Using Quantum ESPRESSO with rev-vdW-DF2, the density and lattice parameter a were calculated for 18 crystals of space group P-6m2 that contain selenium, and the table below presents them side by side. While the other values are calculated, the mean atomic mass simply follows from the chemical formula of each crystal.

\begin{tabular}{lrrr}
\hline
crystal & mean atomic mass (u) & density (g/cm³) & a (Å) \\
\hline
HfW3Te2Se6 & 122 & 8.9 & 3.450 \\
ReMoTe2Se2 & 116 & 8.3 & 3.483 \\
TaWSe4 & 113 & 8.9 & 3.372 \\
CdSnTeSe & 109 & 5.0 & 4.445 \\
Mo2Te3Se & 109 & 7.5 & 3.484 \\
W3MoSe8 & 107 & 8.6 & 3.302 \\
ZrTeSe & 99 & 5.9 & 3.785 \\
TaReSe2S2 & 98 & 8.2 & 3.352 \\
InSe & 97 & 5.4 & 4.056 \\
Mo2Te2SeS & 93 & 7.0 & 3.382 \\
Re2SeS3 & 91 & 8.4 & 3.169 \\
TiTeSe & 85 & 5.7 & 3.589 \\
ZrMoSe4 & 84 & 6.1 & 3.490 \\
NbReSe2S2 & 84 & 7.0 & 3.348 \\
TiMoSe4 & 77 & 6.0 & 3.382 \\
GaSe & 74 & 5.0 & 3.789 \\
ZnGeSeS & 62 & 3.9 & 3.887 \\
AlSe & 53 & 3.5 & 3.766 \\
\hline
\end{tabular}

If we order the crystals by density, we see that those with a higher density mostly have a smaller lattice parameter a, though not in every case. A counterexample is provided by HfW3Te2Se6, whose density of 8.9 g/cm³ is higher than the 7.0 g/cm³ of NbReSe2S2, while its lattice parameter a (3.450 Å) is nevertheless larger than the 3.348 Å of NbReSe2S2. The same reversal appears when InSe is compared with AlSe. The density of InSe, 5.4 g/cm³, is higher than that of AlSe, 3.5 g/cm³, whereas the lattice parameter a of InSe is larger, at 4.056 Å against 3.766 Å.